Mercury-doped crystals: change in volume per atom and distance to the site's neighbours

Calculations with PBEsol in VASP 6.6.1 were carried out for 9 mercury-doped crystals. The table lists the resulting change in volume per atom and distance to the site's neighbours.

```
crystal    crystal structure                                                              defect  change in volume (%)  mean distance to neighbours (Å)
GaCuS2                  R-3m                                          Hg-doped, cell of 28 atoms                 2.013                            2.691
Ga4InSb5                 R3m                                          Hg-doped, cell of 30 atoms                 0.664                            2.755
Ga2InCuO4              P-6m2                                          Hg-doped, cell of 32 atoms                 4.050                            2.234
AuPd                    R-3m                                          Hg-doped, cell of 32 atoms                 0.467                            2.831
Al2GaN3                 P3m1                                          Hg-doped, cell of 24 atoms                 3.358                            2.189
TlBiSe2                 R-3m  Hg-doped, +2% biaxial strain in the (0001) plane, cell of 28 atoms                −2.026                            3.118
AlGaIn2P4              P-4m2                                          Hg-doped, cell of 32 atoms                 1.075                            2.519
AuPt                 WC type                                          Hg-doped, cell of 36 atoms                 0.371                            2.844
Al2GaAsP2               P3m1                                          Hg-doped, cell of 24 atoms                 1.328                            2.562
```

As a rule, where the distance to the site's neighbours was larger, the change in volume per atom was smaller. Against the tendency, Hg-doped GaCuS2 shows a larger distance to the site's neighbours than Hg-doped AlGaIn2P4 (2.691 Å vs. 2.519 Å), while its change in volume per atom is larger (2.013 % vs. 1.075 %).

The distance to the site's neighbours ranged from 2.189 Å for Hg-doped Al2GaN3 to 3.118 Å for Hg-doped TlBiSe2. A mean distance to the site's neighbours of 2.492 Å was found for the 6 crystals that contain gallium, compared with 2.931 Å for the remainder.